Below are substitution energy and density of states near the Fermi level for 13 point defects in crystals that contain germanium, as obtained from calculations with r2SCAN in VASP.

| crystal | crystal structure | defect | substitution energy (eV) | DOS within 0.4 eV of the Fermi level (states/eV per atom) |
|---|---|---|---|---|
| Hf4Co7Ge6 | Im-3m | Ir-doped, cell of 34 atoms | -1.115 | 0.467 |
| Mo3Ge | Pm-3n | V-doped, cell of 32 atoms | -0.646 | 0.484 |
| W3Si5Ge | Fmm2 | Mo-doped, cell of 27 atoms | -0.509 | 0.113 |
| WSiGe | Cm | Ga-doped, cell of 45 atoms | -0.377 | 0.169 |
| Si3Ge3Sn2C2 | Cm | In-doped, cell of 30 atoms | -0.172 | 0.087 |
| Ti3VSi2Ge2 | Pmmm | Al-doped, cell of 32 atoms | -0.039 | 0.604 |
| Ti4Si3Ge | Fmmm | Zr-doped, cell of 32 atoms | 0.111 | 0.555 |
| Si2Ge2SnC | Cm | Bi-doped, cell of 36 atoms | 0.178 | 0.112 |
| Ni2Ge | P6_3/mmc | As-doped, cell of 36 atoms | 0.317 | 0.556 |
| Pt2Ge | P-62m | Au-doped, cell of 27 atoms | 0.456 | 0.164 |
| Ge | diamond | B-doped, cell of 32 atoms | 0.910 | 0.132 |
| HfCo4Ge6 | I-42m | Sb-doped, cell of 33 atoms | 1.022 | 0.509 |
| Ge7Sn | Amm2 | Tl-doped, cell of 32 atoms | 1.069 | 0.109 |

No clear relation between density of states near the Fermi level and substitution energy is seen in this table. The 3 crystals that contain tin have a mean density of states near the Fermi level of 0.103 states/eV per atom. For the others the mean is 0.375 states/eV per atom. Of all entries, Al-doped Ti3VSi2Ge2 shows the highest density of states near the Fermi level (0.604 states/eV per atom) and In-doped Si3Ge3Sn2C2 the lowest (0.087 states/eV per atom). Defect energies are for neutral defects, with atoms exchanged against the pure elements.